# Computed mean nearest-neighbour distance and surface energy for a set of films that contain tantalum

Listed here are 12 films that contain tantalum together with their mean nearest-neighbour distance and surface energy, as calculated in UPET 0.3.1 at the PET-OMat-S level.

\begin{tabular}{lrrrr}
\hline
crystal & crystal structure & film & mean nearest-neighbour distance (Å) & surface energy (J/m²) \\
\hline
Hf2Ta3(001) & C2/m & 8.7 Å & 2.759 & 1.9 \\
Ta2Ni3(100) & P4/nmm & 4.7 Å & 2.523 & 2.8 \\
TiTaSi4(100) & Pmma & 3.6 Å & 2.485 & 1.6 \\
Y4TaN5(110) & I4 & 15.8 Å & 2.224 & 1.4 \\
TaNbC2(11-20) & R-3m & 4.8 Å & 2.181 & 3.0 \\
TaNb2N3(11-20) & P-6m2 & 7.3 Å & 2.139 & 2.7 \\
TaN(11-20) & WC type & 5.8 Å & 2.113 & 2.6 \\
Ta2NbV2C5(010) & Immm & 8.8 Å & 2.102 & 1.1 \\
TiTaAl2C4(010) & C2/m & 6.2 Å & 2.069 & 2.4 \\
Ta2VC3(10-10) & P-3m1 & 5.4 Å & 2.014 & 3.0 \\
Ta3N5(001) & Cmcm & 5.1 Å & 1.938 & 1.8 \\
TaVO4(100) & Cmmm & 9.8 Å & 1.931 & 1.4 \\
\hline
\end{tabular}

Within this set, the mean nearest-neighbour distance and the surface energy vary largely independently of each other. Ta2NbV2C5(010) and TiTaAl2C4(010) have almost the same mean nearest-neighbour distance (2.102 Å and 2.069 Å) but clearly different values of surface energy (1.1 J/m² and 2.4 J/m²).